Table of layer spacing and band gap for sheets that contain indium

Below you'll find 7 sheets that contain indium with their layer spacing and band gap. These are calculated values. The method was HSE06+D3, run in VASP.

| crystal | form | layer spacing (Å) | band gap (eV) |
|---|---|---|---|
| InBr3 | 2 layers | 6.6057 | 4.1 |
| AlIn2Se3 | 2 layers | 8.5469 | 2.4 |
| InS | 2 layers | 8.3281 | 2.2 |
| InSbS | 4 layers | 5.7220 | 1.8 |
| In2TeSe | 2 layers | 9.0907 | 1.5 |
| InGeTe3 | 2 layers | 7.2928 | 1.5 |
| InSiTe3 | 2 layers | 7.2733 | 1.3 |

InBr3 comes out with the largest band gap, 4.1 eV. At the other end is InSiTe3, with 1.3 eV. Sorting by layer spacing doesn't bring the band gap into any clear order. Averaged over the 3 crystals that contain tellurium, the band gap is 1.4 eV. For the rest it is 2.6 eV.